The lattice parameter a and density of 9 crystals of space group Pmm2 that contain phosphorus were computed with UPET, using PET-OMat-S, and are shown in the following table. Whether each of these crystals can be made is not something these calculations answer. Some of them exist only on paper.

```
crystal     a (Å)  density (g/cm³)
Ta2NbCrP4    3.28            8.620
Co2Ni2AsP3   3.46            6.594
In4As3P      4.34            5.148
Ga3SbAsP     4.12            4.881
In6AsP5      4.24            4.717
AlGa5As3P3   3.98            4.312
Al6Sb5P      4.32            3.903
AlGaPN       3.51            3.796
Al2Ga2AsP3   3.94            3.483
```

The lattice parameter a does not follow the density in any clear way here. Of the crystals in the table, Ta2NbCrP4 has the highest density (8.620 g/cm³) and Al2Ga2AsP3 the lowest (3.483 g/cm³).